## Crystals of space group I-4 that contain tellurium: maximum zone-centre phonon frequency without LO shift and mean nearest-neighbour distance

Listed here are 18 crystals of space group I-4 that contain tellurium with their maximum zone-centre phonon frequency without LO shift and mean nearest-neighbour distance, as calculated with PBEsol in VASP.

| crystal | max. phonon at Γ, no LO shift (cm⁻¹) | mean nearest-neighbour distance (Å) |
|---|---|---|
| BeTeO4 | 811.6 | 1.661 |
| LiAgB2Te4 | 539.8 | 2.389 |
| VAlTe4 | 318.2 | 2.518 |
| LiZnPTe4 | 353.3 | 2.530 |
| ZnGa2Te4 | 213.9 | 2.635 |
| LiAl2AgTe4 | 329.2 | 2.655 |
| Tl2CuAgTe4 | 173.9 | 2.656 |
| Ga2CdTe4 | 215.1 | 2.659 |
| Al2CdTe4 | 326.9 | 2.661 |
| Ga2HgTe4 | 215.6 | 2.661 |
| Al2HgTe4 | 327.0 | 2.663 |
| MgGaInTe4 | 250.7 | 2.685 |
| Mg5Te4Se | 279.3 | 2.685 |
| ZnIn2Te4 | 182.4 | 2.696 |
| GaAgHg2Te4 | 198.6 | 2.700 |
| In2CdTe4 | 173.5 | 2.809 |
| In2HgTe4 | 173.4 | 2.812 |
| Tl2CdTe4 | 151.8 | 2.842 |

A higher maximum zone-centre phonon frequency without LO shift mostly goes with a smaller mean nearest-neighbour distance in this table. The tendency does not hold for Al2HgTe4 and ZnGa2Te4: with 327.0 cm⁻¹ the maximum zone-centre phonon frequency without LO shift of Al2HgTe4 is higher than the 213.9 cm⁻¹ of ZnGa2Te4, while the mean nearest-neighbour distance of Al2HgTe4, 2.663 Å, is larger than that of ZnGa2Te4, 2.635 Å. In the series Al2HgTe4 2.663 Å, Ga2HgTe4 2.661 Å, In2HgTe4 2.812 Å a single element descends its group, and the mean nearest-neighbour distance rises at some steps and falls at others. I find the largest mean nearest-neighbour distance for Tl2CdTe4 and the smallest for BeTeO4, at 2.842 Å and 1.661 Å respectively.